### Calculated mean nearest-neighbour distance and band gap of crystals that contain selenium

For this exercise we took 13 crystals that contain selenium and calculated their mean nearest-neighbour distance and band gap with SCAN, using VASP. The results are in the table. The mean atomic mass in the table was not a result of the calculations. It followed directly from the chemical formula.

\begin{tabular}{lrrrr}
\hline
crystal & structure & mean nearest-neighbour distance (Å) & band gap (eV) & mean atomic mass (u) \\
\hline
BeSe & zinc blende & 2.232 & 3.106 & 43.99 \\
SiSe2 & P3\_221 & 2.295 & 2.023 & 62.01 \\
Zn3Se2S & P3m1 & 2.383 & 1.887 & 64.36 \\
WSe3 & P6/mmm & 2.454 & 0.000 & 105.19 \\
Ag3AsSe3 & R3c & 2.480 & 0.986 & 90.78 \\
ZnSe & P6\_422 & 2.487 & 1.173 & 72.18 \\
MgSe & zinc blende & 2.566 & 3.336 & 51.64 \\
Mg4Te2SeS & P-42m & 2.575 & 2.264 & 57.93 \\
ZnHgTeSe & Pmm2 & 2.576 & 0.000 & 118.14 \\
HgSnTeSe & Pmm2 & 2.832 & 0.000 & 131.47 \\
Pb4Se3S & Pmmm & 3.030 & 0.500 & 137.22 \\
Sn2TeSe & R-3m & 3.055 & 0.000 & 111.00 \\
Ca2TeSe & P4/mmm & 3.088 & 2.150 & 71.68 \\
\hline
\end{tabular}

When we sorted the crystals by mean atomic mass, the band gap mostly went the other way: where the mean atomic mass was higher, the band gap was usually smaller. The trend did not hold for every pair. Pb4Se3S had the higher mean atomic mass (137.22 u against 105.19 u), yet its band gap (0.500 eV) was larger than that of WSe3 (0.000 eV).